### Results for point defects in crystals that contain tungsten: change in volume per atom, maximum gap near the Fermi level and distance to the site's neighbours

This table holds change in volume per atom, maximum gap near the Fermi level and distance to the site's neighbours of 12 point defects in crystals that contain tungsten, all worked out by calculation in VASP with rev-vdW-DF2.

| crystal | crystal structure | defect | change in volume (%) | max. gap near the Fermi level (eV) | mean distance to neighbours (Å) |
|---|---|---|---|---|---|
| W4Se5S3 | P3m1 | As-doped, cell of 36 atoms | -0.512 | 0.50 | 2.55 |
| WMo3Te4Se4 | P-6m2 | 8.33% Bi | 0.609 | 0.49 | 2.85 |
| WSeS | Pm | 25% Cl | 0.574 | 0.33 | 2.56 |
| WMoTeS3 | P3m1 | Se-doped, cell of 24 atoms | 1.095 | 0.54 | 2.55 |
| W2TeSe3 | P3m1 | 12.5% V | -0.763 | 0.65 | 2.51 |
| W4TeSe3S4 | Pm | 25% Cr | -2.333 | 0.36 | 2.40 |
| W2Te2SeS | P3m1 | Sb-doped, cell of 24 atoms | -0.230 | 0.48 | 2.79 |
| WTe2 | P6_3/mmc | S-doped, cell of 24 atoms | -1.497 | 0.75 | 2.43 |
| WMo3Te8 | P-6m2 | Sb-doped, cell of 36 atoms | -0.780 | 0.26 | 2.75 |
| WMoTe4 | P-6m2 | Ta-doped, −1.5% biaxial strain in the (0001) plane, cell of 24 atoms | -0.061 | 0.70 | 2.76 |
| W4Te2Se3S3 | P3m1 | Cl-doped, cell of 36 atoms | -1.222 | 0.20 | 2.49 |
| WMoSe2S2 | P3m1 | Sc-doped, cell of 24 atoms | 1.912 | 0.28 | 2.55 |

S-doped WTe2 has the largest maximum gap near the Fermi level in the table, at 0.75 eV, and Cl-doped W4Te2Se3S3 the smallest, at 0.20 eV. The maximum gap near the Fermi level and the distance to the site's neighbours show no obvious connection here. The 7 crystals that contain sulfur have a mean maximum gap near the Fermi level of 0.38 eV. The others average 0.57 eV.